# Crystals of space group P-3m1: mean nearest-neighbour distance and density

Below, the table shows the mean nearest-neighbour distance and density of 6 crystals of space group P-3m1, as we calculate them with PBEsol in GPAW. The formula of each crystal fixes its mean atomic mass, so this column is not a result of the calculations.

| crystal | mean atomic mass (u) | mean nearest-neighbour distance (Å) | density (g/cm³) |
|---|---|---|---|
| K2TiF6 | 27 | 2.080 | 3.073 |
| GeSn2Se3 | 91 | 2.885 | 6.164 |
| Cd3Te2Se | 112 | 2.909 | 7.366 |
| HfCu2P2 | 74 | 2.356 | 8.151 |
| NiCu | 61 | 2.461 | 9.312 |
| AuPd5Sn6 | 120 | 2.729 | 9.907 |

Crystals with a higher mean atomic mass tend to have a larger mean nearest-neighbour distance as well. Compared with NiCu, HfCu2P2 goes against the trend. It has a higher mean atomic mass, 74 u instead of 61 u, and still its mean nearest-neighbour distance of 2.356 Å is smaller than the 2.461 Å of NiCu. Cd3Te2Se has the largest mean nearest-neighbour distance in the table (2.909 Å), and K2TiF6 has the smallest mean nearest-neighbour distance (2.080 Å).